For 8 crystals of space group Cmmm, the bulk modulus and Poisson's ratio were calculated with PBEsol, using the unnamed code, and are summarised in the table.

```
crystal   bulk modulus (GPa)  Poisson's ratio
Ta3VC4                333.16             0.22
AlMoO4                244.40             0.26
CaSnS2                 61.44             0.27
ZrTa                  142.07             0.39
Hf3MoN4               295.03             0.25
InMoO4                197.79             0.32
GaMoO4                228.58             0.29
Al3FeNi4              177.67             0.35
```

The Poisson's ratio and the bulk modulus tend to move in opposite directions, a higher Poisson's ratio usually being accompanied by a lower bulk modulus. One departure from this is found for InMoO4 compared with CaSnS2. The Poisson's ratio is higher for InMoO4 (0.32 against 0.27), but the bulk modulus is higher (197.79 GPa against 61.44 GPa). The series AlMoO4 0.26, GaMoO4 0.29, InMoO4 0.32, in which one element is exchanged down its group, shows the Poisson's ratio rising at each step. The Poisson's ratio is highest for ZrTa, with 0.39, and lowest for Ta3VC4, with 0.22.